# Maximum zone-centre phonon frequency without LO shift and Poisson's ratio of crystals that contain carbon

Here we have 9 crystals that contain carbon. For each one, the maximum zone-centre phonon frequency without LO shift and Poisson's ratio were calculated with MACE-MPA-0 in MACE 0.3.16.

| crystal | structure | max. phonon at Γ, no LO shift (cm⁻¹) | Poisson's ratio |
|---|---|---|---|
| Hf2TiC2N | P-3m1 | 602.7 | 0.21 |
| Si5SnC6 | R3 | 801.1 | 0.22 |
| SiSnC2 | P-4m2 | 637.5 | 0.26 |
| SiGe2C3 | Cm | 795.3 | 0.30 |
| CrMoCN | P3m1 | 605.3 | 0.32 |
| Nb4VC2N3 | P-6m2 | 597.7 | 0.33 |
| NbCrC2 | P-6m2 | 524.7 | 0.34 |
| WMoGeC | P3m1 | 457.2 | 0.34 |
| HfHgCO | P3m1 | 508.4 | 0.38 |

The maximum zone-centre phonon frequency without LO shift and the Poisson's ratio tend to go opposite ways. A higher maximum zone-centre phonon frequency without LO shift usually comes with a lower Poisson's ratio. There can be exceptions. Compare SiGe2C3 with Hf2TiC2N. The maximum zone-centre phonon frequency without LO shift is 795.3 cm⁻¹ for SiGe2C3 and 602.7 cm⁻¹ for Hf2TiC2N. The Poisson's ratio is 0.30 for SiGe2C3 and 0.21 for Hf2TiC2N. So here the trend breaks, since the Poisson's ratio of SiGe2C3 is higher. In the table, HfHgCO has the highest Poisson's ratio. That value is 0.38. At the other end sits Hf2TiC2N, with 0.21.